# Calculated Debye temperature, density of states near the Fermi level and entropy at 298 K for crystals of space group Pm-3n

Calculations with PBEsol in VASP 6.6.1 were carried out for 10 crystals of space group Pm-3n, and the resulting Debye temperature, density of states near the Fermi level and entropy at 298 K are tabulated below.

| crystal | elastic Debye temperature (K) | DOS within 0.2 eV of the Fermi level (states/eV per atom) | entropy at 298 K (J/(K·mol of atoms)) |
|---|---|---|---|
| Ti3Sb | 273 | 1.638 | 33 |
| Zr3Sn | 285 | 1.384 | 39 |
| Hf3Ge | 243 | 1.138 | 43 |
| Cr3Sn | 473 | 0.923 | 27 |
| Ti3Hg | 388 | 0.831 | 31 |
| V3Rh | 528 | 0.815 | 27 |
| Mo3Ge | 483 | 0.520 | 28 |
| GaMo3 | 482 | 0.448 | 28 |
| W3Si | 410 | 0.431 | 30 |
| Ta3Sb | 311 | 0.346 | 37 |

V3Rh has the highest Debye temperature of the table, 528 K, and Hf3Ge the lowest, 243 K. Crystals with a higher Debye temperature tend to have a lower entropy at 298 K. Mo3Ge does not follow this tendency. Compared with Cr3Sn, it has the higher Debye temperature (483 K against 473 K), but the higher entropy at 298 K (28 J/(K·mol of atoms) against 27 J/(K·mol of atoms)).